The table lists the mean nearest-neighbour distance, elastic constant C13 and Young's modulus of 11 crystals that contain calcium, calculated with SevenNet-0 in SevenNet. No calculation is needed for the mean atomic mass, which follows from the formula.

```
crystal	structure	mean nearest-neighbour distance (Å)	C13 (GPa)	mean atomic mass (u)	Young's modulus (GPa)
Cs2CaV4O12	P4/mmm	1.9176	25.23	37	40.6
CaLaAlO4	I4mm	2.0644	113.82	39	194.7
Ca2TiSnO6	P4/mmm	2.1303	87.91	34	227.7
SrCaNb2O6	P4/mmm	2.1941	101.33	41	167.6
CaSn2PbO6	P4/mmm	2.2075	84.95	58	204.1
CaMnFeP2	I-4m2	2.3937	58.57	43	119.7
CaAgP	P-62m	2.7715	49.48	60	62.7
SrCaPd8Sn4	I422	2.7945	95.23	104	48.6
CaIn2SbP	P6_3mc	2.8274	27.77	84	37.0
CaYPS	P4/mmm	2.8412	36.57	48	98.4
CaPbS2	R-3m	2.9082	40.39	78	70.5
```

The elastic constant C13 is highest for CaLaAlO4 (113.82 GPa) and lowest for Cs2CaV4O12 (25.23 GPa). Crystals with a higher elastic constant C13 mostly have a higher Young's modulus as well. An exception: the elastic constant C13 of SrCaPd8Sn4 is higher than that of CaMnFeP2 (95.23 GPa against 58.57 GPa), but its Young's modulus is lower (48.6 GPa against 119.7 GPa). A further counterexample is CaLaAlO4 compared with Ca2TiSnO6. Its elastic constant C13 is higher (113.82 GPa against 87.91 GPa), and its Young's modulus is nevertheless lower (194.7 GPa against 227.7 GPa). For the 4 crystals that contain phosphorus, the elastic constant C13 averages 43.10 GPa. For the remaining crystals it averages 78.41 GPa.